## Defect formation energy and density of states near the Fermi level of arsenic interstitials

Below are defect formation energy and density of states near the Fermi level for 13 arsenic interstitials. They come from calculations with PBEsol, carried out in VASP.

```
crystal     crystal structure                             defect  defect formation energy (eV)  DOS within 0.4 eV of the Fermi level (states/eV per atom)
In2AsN                  P-4m2  As interstitial, cell of 33 atoms                         0.824                                                       0.11
AlGaAsN                  P3m1  As interstitial, cell of 37 atoms                         0.989                                                       0.13
ScAlInAs3                P3m1  As interstitial, cell of 25 atoms                         1.360                                                       0.25
Ga2InSb2As               P3m1  As interstitial, cell of 25 atoms                         1.814                                                       0.18
InPd5As                P4/mmm  As interstitial, cell of 29 atoms                         1.863                                                       0.36
Ga2SbAs                   R3m  As interstitial, cell of 29 atoms                         2.332                                                       0.13
LaOs4As12                Im-3  As interstitial, cell of 35 atoms                         2.581                                                       0.10
Ni2SbAs                 P-6m2  As interstitial, cell of 33 atoms                         2.937                                                       0.54
YCuAs2                 P4/nmm  As interstitial, cell of 33 atoms                         3.190                                                       0.30
ZrCuSiAs               P4/nmm  As interstitial, cell of 33 atoms                         3.555                                                       0.32
CaFe2As2               I4/mmm  As interstitial, cell of 26 atoms                         4.550                                                       0.66
Nb2AsC               P6_3/mmc  As interstitial, cell of 33 atoms                         6.128                                                       0.39
TaSiAs                 P4/nmm  As interstitial, cell of 25 atoms                         6.630                                                       0.34
```

The highest defect formation energy in the table belongs to the As interstitial in TaSiAs (6.630 eV), the lowest to the As interstitial in In2AsN (0.824 eV). On the whole, the defect formation energy rises with the density of states near the Fermi level: where the density of states near the Fermi level is higher, the defect formation energy is mostly higher too. For the As interstitial in ScAlInAs3 and the As interstitial in LaOs4As12 the order is different: the As interstitial in ScAlInAs3 has the higher density of states near the Fermi level (0.25 states/eV per atom versus 0.10 states/eV per atom), while its defect formation energy (1.360 eV) is lower than that of the As interstitial in LaOs4As12 (2.581 eV). For the 4 entries that contain indium, the mean defect formation energy is 1.465 eV. The remaining entries give 3.655 eV. The defect energies are for neutral defects, with atoms exchanged with the pure elements.